# Crystals that contain germanium: effective hole mass, volume per atom and band gap

GPAW 26.7.0 calculations with r2SCAN+D3(BJ) supplied the effective hole mass, volume per atom and band gap of the 12 crystals that contain germanium tabulated below. Mean atomic masses in the table come directly from the formulas, not from the calculations. Such calculations leave open whether every crystal here can be made. Several are known only on paper.

```json
[
  {"crystal": "GeSiC2 (P-6m2)", "hole mass (mₑ)": 0.542, "mean atomic mass (u)": 31, "volume per atom (Å³)": 15.00, "band gap (eV)": 1.794},
  {"crystal": "GeO2 (rutile)", "hole mass (mₑ)": 1.292, "mean atomic mass (u)": 35, "volume per atom (Å³)": 9.28, "band gap (eV)": 2.425},
  {"crystal": "Ge2CO2 (I-4m2)", "hole mass (mₑ)": 0.648, "mean atomic mass (u)": 38, "volume per atom (Å³)": 11.76, "band gap (eV)": 1.985},
  {"crystal": "Al2GeSe (I-42d)", "hole mass (mₑ)": 0.528, "mean atomic mass (u)": 51, "volume per atom (Å³)": 23.47, "band gap (eV)": 1.524},
  {"crystal": "GeSnSe2S2 (C2/m)", "hole mass (mₑ)": 0.473, "mean atomic mass (u)": 69, "volume per atom (Å³)": 23.21, "band gap (eV)": 0.458},
  {"crystal": "GeSn3Se4S4 (P-3m1)", "hole mass (mₑ)": 0.538, "mean atomic mass (u)": 73, "volume per atom (Å³)": 23.62, "band gap (eV)": 0.412},
  {"crystal": "GeSn2Se6 (P-31m)", "hole mass (mₑ)": 0.403, "mean atomic mass (u)": 87, "volume per atom (Å³)": 25.17, "band gap (eV)": 0.635},
  {"crystal": "KGeI3 (cubic perovskite)", "hole mass (mₑ)": 0.036, "mean atomic mass (u)": 98, "volume per atom (Å³)": 40.36, "band gap (eV)": 0.419},
  {"crystal": "CsGeI2Br (P4/mmm)", "hole mass (mₑ)": 0.049, "mean atomic mass (u)": 108, "volume per atom (Å³)": 38.82, "band gap (eV)": 0.491},
  {"crystal": "SiGeBi2Te6 (P31m)", "hole mass (mₑ)": 0.571, "mean atomic mass (u)": 128, "volume per atom (Å³)": 33.71, "band gap (eV)": 0.762},
  {"crystal": "GeBiTe3 (R-3)", "hole mass (mₑ)": 0.503, "mean atomic mass (u)": 133, "volume per atom (Å³)": 33.78, "band gap (eV)": 0.632},
  {"crystal": "GeBiTe3 (P-31m)", "hole mass (mₑ)": 0.367, "mean atomic mass (u)": 133, "volume per atom (Å³)": 33.92, "band gap (eV)": 0.506}
]
```

Between KGeI3, at 0.036 mₑ, and GeO2, at 1.292 mₑ, lie all other effective hole masses of the table. The effective hole mass and the volume per atom mostly move in opposite directions in this table. Against the trend, SiGeBi2Te6 combines a larger effective hole mass than GeSnSe2S2 (0.571 mₑ versus 0.473 mₑ) with a larger volume per atom (33.71 Å³ versus 23.21 Å³).